**Films that contain oxygen compared by minimum direct gap and surface energy**

We start from 7 films that contain oxygen. For each of them the table gives the minimum direct gap and surface energy, calculated at the PBEsol+D3 level with SIESTA.

```
crystal        crystal structure    film  minimum direct gap (eV)  surface energy (J/m²)
LaAuO2(11-20)               R-3m   3.9 Å                      3.2                    1.0
Si2N2O(010)               Cmc2_1   8.3 Å                      3.1                    2.5
GeO2(0001)                P3_121   5.6 Å                      1.9                    1.9
In2O3(0001)                 R-3c   7.2 Å                      1.7                    1.4
In2Ge2O7(110)               C2/m  16.0 Å                      1.6                    1.2
ZnO(110)             zinc blende   9.7 Å                      1.4                    1.6
CdO(11-20)              wurtzite   5.4 Å                      0.9                    1.2
```

No crystal in the table exceeds Si2N2O(010) in surface energy (2.5 J/m²), and none falls below LaAuO2(11-20) (1.0 J/m²). We looked for a link between the surface energy and the minimum direct gap in this table and found none that is clear.